The lattice parameter a, density and lattice parameter b shown here for 6 crystals of space group Pm that contain oxygen come from LDA calculations run in the unnamed plane-wave code. No calculation is needed for the mean atomic mass, since the formula fixes it.

| crystal | a (Å) | mean atomic mass (u) | density (g/cm³) | b (Å) |
|---|---|---|---|---|
| TaNbVWO8 | 4.790 | 53.05 | 8.168 | 2.82 |
| VIrRu2O8 | 4.437 | 47.77 | 7.966 | 3.03 |
| Ti2NbWO8 | 4.716 | 41.71 | 6.528 | 2.87 |
| Zn3BeCd4O8 | 5.770 | 48.92 | 6.524 | 3.23 |
| SrCuSO | 6.377 | 49.81 | 4.952 | 3.37 |
| TaNb3O10 | 5.594 | 44.26 | 4.410 | 3.51 |

SrCuSO comes out on top for lattice parameter a with 6.377 Å, while VIrRu2O8 sits at the bottom with 4.437 Å. The lattice parameter a and the density mostly move in opposite directions, so a larger lattice parameter a usually means a lower density. Not every pair fits. The lattice parameter a of TaNbVWO8 is larger than that of VIrRu2O8 (4.790 Å against 4.437 Å), and still the density of TaNbVWO8 is higher (8.168 g/cm³ against 7.966 g/cm³). Although the lattice parameter a of TaNbVWO8 (4.790 Å) is close to that of Ti2NbWO8 (4.716 Å), the density is quite different: 8.168 g/cm³ for TaNbVWO8 and 6.528 g/cm³ for Ti2NbWO8.